**Crystals of space group R3m: Fermi velocity and density of states near the Fermi level**

For this exercise I calculated the Fermi velocity and density of states near the Fermi level of 8 crystals of space group R3m with optB88-vdW, running SIESTA, and collected the results in the table below. Before these calculations, I relaxed the crystal structures with a different method, PBE+D3(BJ). The mean atomic mass in the table is not a result of the calculations. It follows from the formula alone.

```
crystal  mean Fermi velocity (×10⁵ m/s)  mean atomic mass (u)  DOS within 0.2 eV of the Fermi level (states/eV per atom)
NaGaSeS                            2.21                    51                                                        1.1
MgSiSb2                            3.61                    74                                                        0.3
Ni2TeSe                            4.50                    81                                                        0.7
GaAuSeS                            3.80                    94                                                        0.7
HgSiSb2                            9.44                   118                                                        0.2
SiPbSb2                            5.40                   120                                                        0.3
PdPtAsI                            5.66                   126                                                        0.4
TaTe2                              2.69                   145                                                        0.9
```

A higher density of states near the Fermi level tends to come with a lower Fermi velocity here, although the pattern is not strict. Compare Ni2TeSe with MgSiSb2: with density of states near the Fermi level values of 0.7 states/eV per atom and 0.3 states/eV per atom, the density of states near the Fermi level of Ni2TeSe is higher. Its Fermi velocity, however, is higher, at 4.50 ×10⁵ m/s against 3.61 ×10⁵ m/s. No crystal in the table has a density of states near the Fermi level above that of NaGaSeS (1.1 states/eV per atom) or below that of HgSiSb2 (0.2 states/eV per atom). Averaged over the 3 crystals that contain silicon, the density of states near the Fermi level is 0.3 states/eV per atom, against 0.8 states/eV per atom for the rest.